Here we look at 9 crystals of space group C2/m. For each one, the Young's modulus, band gap, maximum zone-centre phonon frequency without LO shift and bulk modulus were computed with GFN1-xTB, using tblite, and the results are collected in the table.

```
crystal,Young's modulus (GPa),band gap (eV),"max. phonon at Γ, no LO shift (cm⁻¹)",bulk modulus (GPa)
B3AsN2,194.6,0.000,1273.59,130
Ti2MoSnS8,54.3,0.000,354.27,32
Ti2NbMoS8,43.1,0.000,337.71,28
ZrTi2MoS8,36.9,0.000,338.09,27
Ti3SiS8,137.3,0.000,453.80,67
Zr2HfWS8,31.8,0.000,318.45,24
LiAg3I4,46.5,1.912,247.70,51
NaAg4I5,41.9,1.955,168.67,47
NaAg4Br5,28.2,2.124,163.50,44
```

Of all the crystals listed, B3AsN2 has the highest maximum zone-centre phonon frequency without LO shift and NaAg4Br5 the lowest maximum zone-centre phonon frequency without LO shift, with 1273.59 cm⁻¹ and 163.50 cm⁻¹. Sort the rows by maximum zone-centre phonon frequency without LO shift and the band gap mostly drops as you go, so a higher maximum zone-centre phonon frequency without LO shift usually means a smaller band gap. Splitting the table helps here. Crystals that contain silver, 3 in all, average 193.29 cm⁻¹ in maximum zone-centre phonon frequency without LO shift, and the rest average 512.65 cm⁻¹.